### The minimum direct gaps of crystals of four elements from calculation

For 12 crystals of four elements, the minimum direct gaps given below were calculated with HSE06@PBE in GPAW. Before these calculations, the geometries were relaxed with PBEsol. Unlike the other columns, the mean atomic mass comes from the formula, not from the calculations.

| crystal | structure | mean atomic mass (u) | minimum direct gap (eV) |
|---|---|---|---|
| CaSnB2O6 | R-3 | 27.64 | 6.14 |
| Ba2SrTeO6 | R-3 | 58.59 | 5.39 |
| RbLiTa2O6 | P4/mmm | 55.03 | 4.01 |
| LiGeBSe4 | I-4 | 58.04 | 3.11 |
| AlInBN3 | Cm | 32.44 | 2.93 |
| MgCd5SeS5 | P3m1 | 68.80 | 1.90 |
| Al3Ga3As4P2 | P3m1 | 54.31 | 1.80 |
| KLiSnN2 | P-4m2 | 38.55 | 1.71 |
| Ba2CaWS6 | I4/m | 69.09 | 1.41 |
| AlGaInAs3 | C222_1 | 72.72 | 1.28 |
| Al4Ga4SbAs7 | Pm | 64.56 | 1.16 |
| Al2GaInSe6 | R3 | 71.23 | 1.12 |

The smallest minimum direct gap, 1.12 eV, belongs to Al2GaInSe6, and the largest, 6.14 eV, to CaSnB2O6. The mean atomic mass broadly decreases as the minimum direct gap increases across the table. Ba2SrTeO6 is an exception: its minimum direct gap is larger than that of KLiSnN2 (5.39 eV against 1.71 eV), yet its mean atomic mass is higher (58.59 u against 38.55 u). The 3 crystals that contain oxygen have a mean minimum direct gap of 5.18 eV, the others one of 1.82 eV.